The table lists distance to the site's neighbours, density of states near the Fermi level, change in volume per atom and substitution energy for 10 aluminium-doped crystals. All values were calculated with PBE in the unnamed code.

```
crystal,crystal structure,defect,mean distance to neighbours (Å),DOS within 0.4 eV of the Fermi level (states/eV per atom),change in volume (%),substitution energy (eV)
La5Pb3,P6_3/mcm,"Al-doped, cell of 32 atoms",3.5607,1.1,-0.61,1.1
VFeB2,Amm2,"Al-doped, cell of 28 atoms",2.2733,0.5,1.13,0.8
MoSiC2,P6_3mc,"Al-doped, cell of 32 atoms",2.0106,0.4,0.89,0.2
Y2Ga8Cu,P4/mmm,"Al-doped, cell of 33 atoms",3.0318,0.4,-0.04,0.2
Ag6SnSb,Pmm2,"Al-doped, cell of 32 atoms",2.9354,0.3,-1.37,-0.1
Cu3AuSn4,P2/m,"Al-doped, cell of 32 atoms",2.6575,0.4,-1.38,-0.1
Y2ZnPt,P4/mmm,"Al-doped, cell of 32 atoms",3.2902,0.6,0.24,-0.1
NiPdSiGe,Pmn2_1,"Al-doped, cell of 32 atoms",2.5962,0.3,0.31,-0.4
Si3Sn,C2/m,"Al-doped, cell of 32 atoms",2.5173,0.1,-1.45,-0.5
ZnAgPt2,P4/mmm,"Al-doped, cell of 32 atoms",2.8366,0.3,-0.84,-2.0
```

Substitution energy and density of states near the Fermi level tend to rise together. A higher substitution energy usually comes with a higher density of states near the Fermi level. The tendency does not always hold. For Al-doped MoSiC2, the substitution energy is higher than for Al-doped Y2ZnPt (0.2 eV against −0.1 eV), and still its density of states near the Fermi level is lower (0.4 states/eV per atom against 0.6 states/eV per atom). Al-doped La5Pb3 has the highest substitution energy in the table, 1.1 eV. Al-doped ZnAgPt2 has the lowest, −2.0 eV. Each defect is neutral, and its energy counts atoms exchanged with the pure elements.